The table lists the longitudinal speed of sound and Poisson's ratio of 8 crystals that contain chlorine, calculated with PBE in VASP 6.6.1.

| crystal | longitudinal speed of sound (km/s) | Poisson's ratio |
|---|---|---|
| Cs2PbCl6 (Fm-3m) | 1.95 | 0.287 |
| CsPbI2Cl (Pmmm) | 2.11 | 0.372 |
| CsRbPtCl6 (F-43m) | 2.15 | 0.271 |
| CsSnI2Cl (Pmmm) | 2.37 | 0.337 |
| CsGeI2Cl (Pmmm) | 2.68 | 0.281 |
| Na3LiBrCl3 (R3m) | 3.50 | 0.394 |
| Li4ZnCdCl8 (F-43m) | 4.08 | 0.332 |
| Li6MnCl8 (Fm-3m) | 4.68 | 0.251 |

- Across these crystals, the Poisson's ratio does not follow the longitudinal speed of sound in any clear way.
- CsPbI2Cl and CsRbPtCl6 have nearly the same longitudinal speed of sound (2.11 km/s and 2.15 km/s) but clearly different Poisson's ratios (0.372 and 0.271).
- The Poisson's ratio peaks at 0.394 for Na3LiBrCl3 and bottoms out at 0.251 for Li6MnCl8.